### Values of effective electron mass, mean nearest-neighbour distance and band gap obtained for crystals of space group C2

The following table contains the effective electron mass, mean nearest-neighbour distance and band gap of 11 crystals of space group C2. These values were obtained by calculation with PBE, run in CP2K.

```
crystal,electron mass (mₑ),mean nearest-neighbour distance (Å),band gap (eV)
SnC3O8,0.67,1.435,2.415
AlGaN2O8,0.64,1.460,4.070
Na2AlGaSi4O12,0.45,1.737,4.534
KCrAs2O7,0.72,1.840,1.613
ZrSnO4,0.79,1.961,2.615
Li4ZrPbO6,0.64,2.101,2.285
Ge2Se3S,0.83,2.338,1.615
Al2B3Sb5,0.30,2.391,0.745
Al2Ag2TeSe3,0.12,2.520,0.993
BiSbS3,0.49,2.579,1.036
Al3GaIn2Sb6,0.02,2.731,0.308
```

No crystal in the table exceeded Al3GaIn2Sb6 in mean nearest-neighbour distance (2.731 Å), and none fell below SnC3O8 (1.435 Å). Crystals with a larger mean nearest-neighbour distance tended to have a smaller band gap. Compared with SnC3O8, Na2AlGaSi4O12 had a larger mean nearest-neighbour distance, 1.737 Å against 1.435 Å, and yet a larger band gap, 4.534 eV against 2.415 eV, contrary to the tendency.